In this round I calculated minimum direct gaps for 14 crystals that contain fluorine using VASP with TASK, and I list the values here. The starting point was a set of structures relaxed earlier with HSE06+D3. The mean atomic mass in the table is not a calculated result. It follows directly from the formula of each crystal.

| crystal | minimum direct gap (eV) | mean atomic mass (u) |
|---|---|---|
| PbF4 (C2/c) | 2.041 | 57 |
| SnF4 (C2/c) | 4.602 | 39 |
| AsOF (Cc) | 5.626 | 37 |
| NbInF8 (Amm2) | 5.744 | 36 |
| NbGaF8 (Cmmm) | 4.528 | 31 |
| GeF4 (C2/c) | 8.489 | 30 |
| ScNbF8 (Amm2) | 5.465 | 29 |
| NbAlF8 (Amm2) | 5.495 | 27 |
| PTeH2C8F3 (P-1) | 1.563 | 21 |
| SiF4 (C2/c) | 11.818 | 21 |
| PH2SeC8F3 (P-1) | 2.008 | 18 |
| CF4 (C2/c) | 13.379 | 18 |
| PH2C8OF3 (P-1) | 2.034 | 13 |
| H3CF (P2_1/c) | 9.823 | 7 |

CF4 comes out with the largest minimum direct gap in the table, 13.379 eV, while the smallest minimum direct gap, 1.563 eV, belongs to PTeH2C8F3. Knowing the minimum direct gap of a crystal here tells me little about its mean atomic mass. I compared PbF4 and PH2C8OF3, whose minimum direct gap is almost the same at 2.041 eV and 2.034 eV. Their mean atomic mass, however, is clearly different, 57 u for the first and 13 u for the second.